**Results for crystals of two elements: shear modulus and elastic constant C12**

The following 10 crystals of two elements were calculated with vdW-DF-cx in VASP, and the table gives their shear modulus and elastic constant C12.

```
crystal,shear modulus (GPa),C12 (GPa)
LaIn3 (Cu3Au type),33,39
FeMo (CsCl type),58,228
ZnO (rock salt),66,151
GaN (zinc blende),105,146
MoSb (CsCl type),95,110
NaIn3 (Cu3Au type),14,25
GaAs (zinc blende),42,48
BaAl2 (cubic Laves),33,24
ZrRu (CsCl type),86,120
CdO (rock salt),48,108
```

Of the crystals listed, GaN has the highest shear modulus, at 105 GPa, and NaIn3 the lowest, at 14 GPa. In general, the elastic constant C12 is higher where the shear modulus is higher. The relation is a tendency, not a rule. MoSb and FeMo do not follow this tendency. MoSb has the higher shear modulus (95 GPa against 58 GPa), but its elastic constant C12 (110 GPa) is lower than that of FeMo (228 GPa). A mean shear modulus of 80 GPa is found for the 3 crystals that belong to the CsCl type, and one of 49 GPa for the rest.